# Formation energy, density and mean nearest-neighbour distance for crystals that contain germanium

The formation energy, density and mean nearest-neighbour distance given below for 15 crystals that contain germanium were obtained from MACE-MPA-0 calculations performed with MACE 0.3.16. The mean atomic mass requires no calculation, being determined by the composition of each crystal.

```
crystal        structure  mean atomic mass (u)  formation energy (eV/atom)  density (g/cm³)  mean nearest-neighbour distance (Å)
Si3GeO8               P3                  23.7                      −2.670            2.353                                1.633
Si2GeSnO8           P321                  31.3                      −2.286            2.764                                1.690
ZnSi2GeO7             C2                  27.8                      −2.334            4.309                                1.693
SiGeN2O               P1                  28.9                      −1.182            3.633                                1.714
Si4GeC3             Amm2                  27.6                       0.155            3.556                                1.966
Ge11C               P3m1                  67.6                       0.218            5.198                                2.353
NiPtGe2           P2_1/m                  99.8                      −0.400           10.751                                2.426
Si2GeSn             P3m1                  61.9                       0.114            4.152                                2.444
SiGe2Sn           Pmn2_1                  73.0                       0.061            4.845                                2.467
Hg2Ge2Sb3P            C2                 117.8                       0.109            6.539                                2.566
Ba4Ge2TeSe4S3         Pm                  88.2                      −1.357            4.516                                2.578
In2GeTe2S2          Imm2                  88.8                      −0.200            5.462                                2.611
HfCo2Ge           P4/mmm                  92.2                      −0.280           10.950                                2.612
Ti2Si3Ge            Amm2                  42.1                      −0.346            4.791                                2.664
GaAuGeTe4            I-4                 121.4                      −0.186            6.315                                2.676
```

On the whole, the mean nearest-neighbour distance tends to be larger where the mean atomic mass is higher. NiPtGe2 and Ti2Si3Ge provide a counterexample. The mean atomic mass of NiPtGe2 is higher (99.8 u against 42.1 u), but the mean nearest-neighbour distance of NiPtGe2 is smaller (2.426 Å against 2.664 Å). The values of mean nearest-neighbour distance span the interval between 1.633 Å, for Si3GeO8, and 2.676 Å, for GaAuGeTe4.